**Calculated density of states near the Fermi level, mean nearest-neighbour distance and work function of single layers**

Listed below are the density of states near the Fermi level, mean nearest-neighbour distance and work function of 9 single layers, each computed at the optB88-vdW level with CP2K.

| crystal | DOS within 0.2 eV of the Fermi level (states/eV per atom) | mean nearest-neighbour distance (Å) | work function (eV) |
|---|---|---|---|
| LiC12 | 0.163 | 1.505 | 3.584 |
| ReWSe4 | 0.429 | 2.542 | 4.479 |
| ReMoTe4 | 0.462 | 2.736 | 4.499 |
| AuC12 | 0.103 | 1.582 | 4.819 |
| TaSe2 | 0.830 | 2.617 | 5.540 |
| TiWSe4 | 0.515 | 2.562 | 5.705 |
| HfWSe4 | 0.597 | 2.603 | 5.784 |
| TaSnS4 | 0.412 | 2.499 | 5.879 |
| Nb2PdS6 | 0.171 | 2.431 | 5.898 |

The largest mean nearest-neighbour distance in the set belonged to ReMoTe4, at 2.736 Å, while LiC12 had the smallest mean nearest-neighbour distance, at 1.505 Å. On the whole, the mean nearest-neighbour distance and the density of states near the Fermi level rose together: crystals whose mean nearest-neighbour distance was larger mostly also had a higher density of states near the Fermi level. For ReMoTe4 and HfWSe4, the relation was reversed: ReMoTe4 had the larger mean nearest-neighbour distance (2.736 Å, compared with 2.603 Å), yet its density of states near the Fermi level (0.462 states/eV per atom) was lower than that of HfWSe4 (0.597 states/eV per atom).